The table below collects the minimum direct gap and surface energy of 13 films that contain sodium, all of which were calculated with r2SCAN in VASP 6.6.1.

| crystal | crystal structure | film | minimum direct gap (eV) | surface energy (J/m²) |
|---|---|---|---|---|
| ThNa2F6(10-10) | P-62m | 10.4 Å | 7.30 | 0.316 |
| RbNaF2(110) | P4/mmm | 7.9 Å | 5.22 | 0.049 |
| NaHS(110) | P2_1/m | 8.7 Å | 3.98 | 0.177 |
| NaI(110) | rock salt | 11.3 Å | 3.92 | 0.246 |
| Na5LiC6(010) | Imm2 | 12.1 Å | 3.75 | 0.458 |
| Na2Be2O3(001) | P2_1/c | 7.4 Å | 3.71 | 0.913 |
| NaMoO3F(010) | P2_1/m | 7.4 Å | 3.57 | 0.411 |
| NaIO4(001) | I4_1/a | 8.5 Å | 2.95 | 0.253 |
| Na3PN2O6(010) | Imm2 | 10.5 Å | 2.80 | 0.253 |
| NaYbS2(11-20) | R-3m | 5.8 Å | 2.19 | 1.079 |
| Na3BiO4(010) | P2/c | 13.4 Å | 1.48 | 0.709 |
| NaInSe2(11-20) | R-3m | 9.9 Å | 1.45 | 0.471 |
| NaCoO2(11-20) | R-3m | 10.1 Å | 0.51 | 2.058 |

Within this set, NaCoO2(11-20) has the highest surface energy, at 2.058 J/m², whereas RbNaF2(110) has the lowest surface energy, at 0.049 J/m². Broadly speaking, the surface energy falls as the minimum direct gap rises in this set, so that crystals with a larger minimum direct gap mostly show a lower surface energy.

Na5LiC6(010) runs against this tendency: its minimum direct gap of 3.75 eV is larger than that of Na3PN2O6(010) (2.80 eV), yet its surface energy, 0.458 J/m², is higher than the 0.253 J/m² found for Na3PN2O6(010). The comparison of ThNa2F6(10-10) with NaI(110) gives a further exception. Here the larger minimum direct gap belongs to ThNa2F6(10-10) (7.30 eV, against 3.92 eV for NaI(110)), while the surface energy of ThNa2F6(10-10), at 0.316 J/m², is higher than the 0.246 J/m² found for NaI(110).